# Table of calculated maximum shift of a host atom, density of states near the Fermi level and defect formation energy for hydrogen interstitials

Calculations with r2SCAN+rVV10 in the unnamed plane-wave code were carried out for 13 hydrogen interstitials. The table gives the resulting maximum shift of a host atom, density of states near the Fermi level and defect formation energy.

| crystal | crystal structure | defect | max. shift of a host atom (Å) | DOS within 0.4 eV of the Fermi level (states/eV per atom) | defect formation energy (eV) |
|---|---|---|---|---|---|
| PdF5 | C2/c | H interstitial, cell of 37 atoms | 0.35 | 0.732 | −3.3 |
| Sn2TeSeS2 | P3m1 | H interstitial, cell of 37 atoms | 0.29 | 0.220 | 0.4 |
| AlCu | P4/mmm | H interstitial, cell of 33 atoms | 0.28 | 0.278 | 1.2 |
| NaFeAs | P4/nmm | H interstitial, cell of 25 atoms | 0.18 | 0.473 | 0.4 |
| TiCo6Mo | P-6m2 | H interstitial, cell of 25 atoms | 0.12 | 0.830 | 0.0 |
| Zr4HfC2N3 | R3m | H interstitial, cell of 31 atoms | 0.11 | 0.239 | 1.3 |
| VIr3 | Cu3Au type | H interstitial, cell of 33 atoms | 0.10 | 0.576 | 0.6 |
| TiNbAl6 | C2/m | H interstitial, cell of 25 atoms | 0.07 | 0.242 | 0.2 |
| TiMo8 | I4/mmm | H interstitial, cell of 28 atoms | 0.07 | 0.518 | 0.0 |
| NbMoN2 | P-6m2 | H interstitial, cell of 37 atoms | 0.06 | 0.429 | 1.4 |
| TaS2 | R3m | H interstitial, cell of 25 atoms | 0.04 | 0.412 | −0.6 |
| TaNbCo6 | P-6m2 | H interstitial, cell of 25 atoms | 0.03 | 0.805 | −0.2 |
| CuPd2Sn | Pmmm | H interstitial, cell of 33 atoms | 0.02 | 0.423 | 0.0 |

No crystal in the table exceeds the maximum shift of a host atom of the H interstitial in PdF5, which is 0.35 Å, and none falls below that of the H interstitial in CuPd2Sn, which is 0.02 Å. For the crystals listed, the maximum shift of a host atom gives no reliable indication of the defect formation energy.